**A table of density and mean nearest-neighbour distance for crystals of space group P-4m2**

For 10 crystals of space group P-4m2, the density and mean nearest-neighbour distance were calculated with rVV10. The calculations were done in the unnamed plane-wave code. The table shows the results. The mean atomic mass follows from the formula alone. No calculation was needed for it.

| crystal | density (g/cm³) | mean atomic mass (u) | mean nearest-neighbour distance (Å) |
|---|---|---|---|
| Pb2TeO | 8.41 | 139.5 | 2.95 |
| GeSn3 | 5.24 | 107.2 | 2.78 |
| Pb2SO | 8.12 | 115.6 | 2.67 |
| ZnCoTe2 | 6.06 | 94.9 | 2.67 |
| CdCoSe2 | 5.64 | 82.3 | 2.64 |
| Ge3Sn | 5.08 | 84.1 | 2.58 |
| TiAl2GaAs4 | 4.03 | 58.9 | 2.50 |
| ZnCoSe2 | 5.40 | 70.6 | 2.50 |
| SiGe3 | 4.39 | 61.5 | 2.46 |
| ZnCoS2 | 4.08 | 47.1 | 2.37 |

The columns for mean nearest-neighbour distance and mean atomic mass show a trend. The mean atomic mass mostly increases as the mean nearest-neighbour distance increases. The trend does not hold for GeSn3 and Pb2SO. GeSn3 has a mean nearest-neighbour distance of 2.78 Å, while Pb2SO has 2.67 Å. However, GeSn3 has a mean atomic mass of 107.2 u, which is lower than the 115.6 u of Pb2SO. One element changes down its group in the series ZnCoS2 2.37 Å, ZnCoSe2 2.50 Å, ZnCoTe2 2.67 Å. Along this series, the mean nearest-neighbour distance grows at each step.